Listed below are the band gaps of 19 crystals that contain bromine, as calculated with r2SCAN+D4 in VASP. The geometries come from an earlier relaxation with PBE+D3(BJ). The mean atomic mass is not a result of the calculations. It follows directly from the chemical formula.

```
crystal,mean atomic mass (u),band gap (eV)
CuBr2 (P4/mmm),74,0.0
LiSbBr2F2 (Pmn2_1),54,3.1
Zn2SbBr (P3m1),83,0.0
AuBr (I4_1/amd),138,2.1
NaSbBr2Cl2 (Pm),63,2.0
Cs2Na2Br2O (I4/mmm),70,1.3
AgAuBr2 (P3m1),116,0.5
BiSBr (Pnma),107,2.2
Na2Tl2Br2O (I4/mmm),90,0.9
K2Na2Br2O (I4/mmm),43,1.6
LaSbBr2N2 (Pmm2),75,0.0
LiInI2Br2 (P2/m),89,1.8
CuSbBr2F2 (Pmn2_1),64,1.0
Br2Cl3F3 (Cm),40,1.8
Rb2Na2Br2O (I4/mmm),56,1.4
Bi4BrCl3O4 (Amm2),91,2.9
Zn2PBr (R3m),60,0.3
CaHBr (P4/nmm),40,4.4
AgSbBr2F2 (Pmn2_1),71,2.3
```

No clear connection between mean atomic mass and band gap can be seen in these data.